Computed maximum atomic spin moment and density of states near the Fermi level: crystals of space group P4/mmm that contain oxygen

Below are maximum atomic spin moment and density of states near the Fermi level of 9 crystals of space group P4/mmm that contain oxygen. All values were calculated with LAK in VASP 6.6.1. Structures had been relaxed with PBE before these calculations.

\begin{tabular}{lrr}
\hline
crystal & max. spin moment of an atom (μB) & DOS within 0.2 eV of the Fermi level (states/eV per atom) \\
\hline
BaHfTi2O6 & 0.441 & 0.438 \\
Ba2TiTaO6 & 0.530 & 0.220 \\
BaCo2Bi2O & 2.151 & 0.479 \\
Sr2Co2O5 & 2.828 & 0.439 \\
CaFeCO2 & 3.039 & 0.187 \\
FePbCO2 & 3.168 & 0.128 \\
Ca2FeSbO6 & 4.123 & 0.080 \\
Ca2TaFeO6 & 4.152 & 0.075 \\
TaFePb2O6 & 4.192 & 0.044 \\
\hline
\end{tabular}

The maximum atomic spin moment and the density of states near the Fermi level tend to move in opposite directions: a larger maximum atomic spin moment mostly comes with a lower density of states near the Fermi level. The trend fails for BaCo2Bi2O against BaHfTi2O6. Maximum atomic spin moment: 2.151 μB and 0.441 μB. Density of states near the Fermi level: 0.479 states/eV per atom and 0.438 states/eV per atom. So BaCo2Bi2O has the larger maximum atomic spin moment, yet its density of states near the Fermi level is higher. The maximum atomic spin moment is largest for TaFePb2O6, at 4.192 μB, and smallest for BaHfTi2O6, at 0.441 μB. These results say nothing about whether every listed crystal can be made, and some have never existed outside of paper.